### Calculated volume per atom, density and effective electron mass for crystals of space group C2

The table gives volume per atom, density and effective electron mass of 16 crystals of space group C2. These are calculated values, obtained with PBEsol in SIESTA 5.4.2. Mean atomic mass comes from the chemical formula, not from the calculations.

\begin{tabular}{lrrrr}
\hline
crystal & volume per atom (Å³) & mean atomic mass (u) & density (g/cm³) & electron mass (mₑ) \\
\hline
MgSi2GeO7 & 10.416 & 24.1 & 3.842 & 0.44 \\
Li4Al3GaO8 & 10.790 & 19.2 & 2.947 & 0.46 \\
B5Sb2AsN2 & 11.560 & 40.1 & 5.753 & 0.28 \\
Y2Sc2AlInN6 & 12.158 & 41.1 & 5.617 & 0.37 \\
LuInSi2O7 & 12.294 & 41.6 & 5.623 & 0.45 \\
LuYSi2O7 & 12.683 & 39.3 & 5.142 & 0.48 \\
MgV2CdO7 & 13.083 & 31.9 & 4.045 & 2.28 \\
LaYSi2O7 & 13.585 & 36.0 & 4.400 & 0.56 \\
V2CdHgO7 & 14.282 & 47.9 & 5.569 & 1.29 \\
Ge3Pb2C5 & 14.388 & 69.2 & 7.990 & 0.14 \\
Ba2Zn3PbO6 & 16.197 & 64.5 & 6.613 & 0.61 \\
ZrHf2Si2SnO12 & 20.128 & 45.3 & 3.736 & 1.23 \\
In2CdSe2S2 & 26.398 & 80.6 & 5.069 & 0.13 \\
ZnIn4CdSe8 & 27.560 & 90.6 & 5.461 & 0.10 \\
ZnHg2Te3 & 28.113 & 141.6 & 8.361 & 0.25 \\
Zn2Ga3InTe8 & 31.079 & 105.4 & 5.631 & 0.10 \\
\hline
\end{tabular}

The density of ZnHg2Te3 is the highest in the set (8.361 g/cm³). The density of Li4Al3GaO8 is the lowest (2.947 g/cm³). The trend is positive. Crystals whose density is higher usually show a higher mean atomic mass. Compare B5Sb2AsN2 and In2CdSe2S2. Density: 5.753 g/cm³ and 5.069 g/cm³. Mean atomic mass: 40.1 u and 80.6 u. So B5Sb2AsN2 has the higher density but the lower mean atomic mass. Density is mean atomic mass divided by volume per atom. In2CdSe2S2 has the heavier atoms, but its volume per atom is 26.398 Å³, against 11.560 Å³ for B5Sb2AsN2. That makes In2CdSe2S2 the less dense one. LuInSi2O7 (5.623 g/cm³) and Zn2Ga3InTe8 (5.631 g/cm³) are close in density. Their mean atomic mass values, 41.6 u and 105.4 u, are well apart. Mean density: 4.657 g/cm³ for the 9 crystals that contain oxygen, 6.269 g/cm³ for the rest.